### Crystals of three elements: band gap, effective hole mass and effective electron mass

For 7 crystals of three elements we compute the band gap, effective hole mass and effective electron mass with revTPSS, using VASP, and collect the results in the table below. A relaxation with r2SCAN+rVV10 precedes these calculations and fixes the crystal structures. The calculations do not produce the mean atomic mass. We obtain it from the formula.

| crystal | band gap (eV) | hole mass (mₑ) | mean atomic mass (u) | electron mass (mₑ) |
|---|---|---|---|---|
| Pb2SeS (P4/nmm) | 0.319 | 0.1 | 131.4 | 0.13 |
| Ge2SeS (Pmn2_1) | 1.008 | 0.4 | 64.1 | 0.59 |
| CdH2O2 (P-3m1) | 1.741 | 1.1 | 29.3 | 0.31 |
| MnH2O2 (P-3m1) | 0.539 | 1.2 | 17.8 | 0.38 |
| AlBN2 (Pmm2) | 2.709 | 1.6 | 16.5 | 0.46 |
| CaH2O2 (P-3m1) | 4.536 | 1.2 | 14.8 | 0.47 |
| MgH2O2 (P-3m1) | 4.760 | 1.2 | 11.7 | 0.43 |

The table shows a general tendency for the effective hole mass to drop as the mean atomic mass grows. AlBN2 and MgH2O2 depart from the trend. With a mean atomic mass of 16.5 u, AlBN2 exceeds MgH2O2 (11.7 u), yet the effective hole mass of AlBN2, 1.6 mₑ, is larger than that of MgH2O2, 1.2 mₑ.